Listed below are 9 crystals that contain lead with their band gap and formation energy, all calculated with PBEsol using Quantum ESPRESSO.

| crystal | band gap (eV) | formation energy (eV/atom) |
|---|---|---|
| Ge11Pb5 (P3m1) | 0.00 | 0.26 |
| CdSnPbTe4 (R3m) | 0.00 | -0.21 |
| ZrPtPb3S7 (I4mm) | 0.00 | -0.54 |
| HgPbO3 (R-3c) | 0.00 | -0.66 |
| GePbO4 (Pmn2_1) | 0.19 | -1.24 |
| SrIrPb2O6 (Fm-3m) | 0.00 | -1.25 |
| PbSO3 (Pnma) | 3.77 | -1.38 |
| BaSrPb2O6 (P4/mmm) | 0.00 | -1.73 |
| Ba2SrPb3O9 (Cmmm) | 0.00 | -1.74 |

Ge11Pb5 has the highest formation energy in the set, 0.26 eV/atom, while Ba2SrPb3O9 has the lowest formation energy, -1.74 eV/atom. No clear trend links the band gap to the formation energy here. Averaged over the 6 crystals that contain oxygen, the formation energy is -1.33 eV/atom. The remaining crystals average -0.16 eV/atom.